Crystals that contain cadmium and their calculated volume per atom, density and transverse speed of sound

The following table holds calculated values. It gives the volume per atom, density and transverse speed of sound for 11 crystals that contain cadmium. The calculations used PBEsol in VASP. The formula of each crystal gives its mean atomic mass. No calculation is involved in that value.

```
crystal      structure  mean atomic mass (u)  volume per atom (Å³)  density (g/cm³)  transverse speed of sound (km/s)
MgZn2CdO4         Amm2                  41.4                  13.5            5.111                             2.299
ZnCdSi2As4         I-4                  66.7                  22.6            4.911                             2.764
ZnCd3O4          Pm-3m                  58.3                  12.4            7.836                             2.567
Mg2Cd3Te5        I-4m2                 102.4                  33.9            5.018                             1.605
CdPbF4          P4/mmm                  65.9                  14.9            7.335                             1.841
Cd3HgTe3S          R3m                 119.1                  31.7            6.229                             1.514
CsCdAs3O6           R3                  51.5                  19.9            4.296                             1.642
MgZn2Cd3S6          C2                  57.1                  22.4            4.221                             2.254
Zn2CdHg2Te5       Imm2                 128.2                  31.8            6.702                             1.587
Mg2Cd4Te5Se       Pmm2                 101.3                  32.9            5.115                             1.612
ZnCd2TeS2         P3m1                  80.3                  25.8            5.174                             1.837
```

No crystal in the table has a transverse speed of sound above that of ZnCdSi2As4, which is 2.764 km/s. None has a transverse speed of sound below that of Cd3HgTe3S, which is 1.514 km/s. Where the volume per atom is larger, the transverse speed of sound is usually lower.

ZnCdSi2As4 and CdPbF4 go against this tendency. The volume per atom of ZnCdSi2As4 is larger, at 22.6 Å³ against 14.9 Å³. Yet its transverse speed of sound is higher, at 2.764 km/s against 1.841 km/s. The mean transverse speed of sound is 1.631 km/s for the 5 crystals that contain tellurium. It is 2.228 km/s for all other crystals.